### The mean nearest-neighbour distance and surface energy of films that contain nitrogen as calculated

The table below lists the mean nearest-neighbour distance and surface energy of 7 films that contain nitrogen, as I calculated them with PET-OMat-S in UPET.

<table>
<tr><th>crystal</th><th>crystal structure</th><th>film</th><th>mean nearest-neighbour distance (Å)</th><th>surface energy (J/m²)</th></tr>
<tr><td>Ge3N4(0001)</td><td>P6_3/m</td><td>4.7 Å</td><td>1.800</td><td>2.0</td></tr>
<tr><td>GaAlN2(100)</td><td>Pmn2_1</td><td>9.4 Å</td><td>1.872</td><td>2.0</td></tr>
<tr><td>TaNO(001)</td><td>P2_1/c</td><td>10.3 Å</td><td>1.980</td><td>1.7</td></tr>
<tr><td>TaNbN2(010)</td><td>Pmc2_1</td><td>5.7 Å</td><td>2.007</td><td>1.6</td></tr>
<tr><td>Sc2GaN3(100)</td><td>Cmc2_1</td><td>10.7 Å</td><td>2.014</td><td>1.4</td></tr>
<tr><td>MoN(11-20)</td><td>WC type</td><td>7.2 Å</td><td>2.119</td><td>1.7</td></tr>
<tr><td>BaHfN2(11-20)</td><td>R3m</td><td>9.1 Å</td><td>2.141</td><td>0.6</td></tr>
</table>

Where the mean nearest-neighbour distance is larger, the surface energy tends to be lower. I note MoN(11-20) and TaNbN2(010) as one departure from the rule. The mean nearest-neighbour distance of MoN(11-20) (2.119 Å) is larger than that of TaNbN2(010) (2.007 Å), and still its surface energy, 1.7 J/m², is higher than 1.6 J/m².